## Density of states near the Fermi level and work function of films that contain gallium

The table below covers 13 films that contain gallium. The density of states near the Fermi level and work function in it were calculated with r2SCAN, using VASP. We took the structures as relaxed with PBEsol and then ran the calculations on them.

```
crystal             crystal structure                     film  DOS within 0.2 eV of the Fermi level (states/eV per atom)  work function (eV)
GaSbP6(11-20)                     R3m                   18.2 Å                                                        0.2               4.960
GaIn4Te5(100)                    C2/m                   12.4 Å                                                        0.3               4.377
LiGa2Ir(110)                  Heusler                   10.6 Å                                                        0.4               4.394
YGaPt2(10-10)                       –  11 Å, Pt at the surface                                                        0.5               3.656
Y3Ga3Au2Pt4(10-10)                  –  11 Å, Au at the surface                                                        0.5               3.640
Y3Ga3Ni2Pt4(10-10)                  –  11 Å, Ni at the surface                                                        0.5               3.366
Zn2GaNi4Pb(110)                     –   8 Å, Pb at the surface                                                        0.6               4.234
Zr3GaSb2(001)                       –   8 Å, Ga at the surface                                                        0.6               3.555
TiGa3(100)                     I4/mmm                    7.5 Å                                                        0.6               4.481
GaCo3(0001)                  P6_3/mmc                    6.1 Å                                                        0.7               4.888
La3Ga4Hg2(11-20)                    –   8 Å, Ga at the surface                                                        0.7               3.821
MnGaCo2(110)                  Heusler                    6.0 Å                                                        0.9               4.723
Ti3Be2Ga(10-10)                 P-3m1                   11.0 Å                                                        1.0               3.558
```

Knowing the density of states near the Fermi level of a crystal in this table doesn't really tell you much about its work function. Among these crystals, GaSbP6(11-20) has the largest work function, 4.960 eV, while Y3Ga3Ni2Pt4(10-10) has the smallest, 3.366 eV. Averaged over the 3 crystals that contain yttrium, the work function is 3.554 eV, while the others come to 4.299 eV.